## Computed minimum direct gaps for crystals with the cubic perovskite structure that contain oxygen

Calculations with PBE0 in VASP provided the minimum direct gaps of 12 crystals with the cubic perovskite structure that contain oxygen, which are listed in the table below. Before these calculations, all structures were relaxed with PBEsol. The mean atomic mass follows from the chemical formula, so it does not depend on the calculations.

```
crystal  minimum direct gap (eV)  mean atomic mass (u)
MgTiO3                      4.42                    24
YAlO3                       5.84                    33
TiGeO3                      3.86                    34
CaSnO3                      5.23                    41
ZrGeO3                      3.53                    42
LaAlO3                      5.80                    43
TiSnO3                      2.74                    43
AgNbO3                      3.74                    50
CaHfO3                      6.47                    53
KTaO3                       4.90                    54
HfGeO3                      3.58                    60
SnPbO3                      4.86                    75
```

Within this set, the minimum direct gap does not follow the mean atomic mass in any clear way. Averaged over the 3 crystals that contain germanium, the minimum direct gap is 3.66 eV. For the remaining crystals the mean is 4.89 eV. The minimum direct gap ranges from 2.74 eV for TiSnO3 to 6.47 eV for CaHfO3.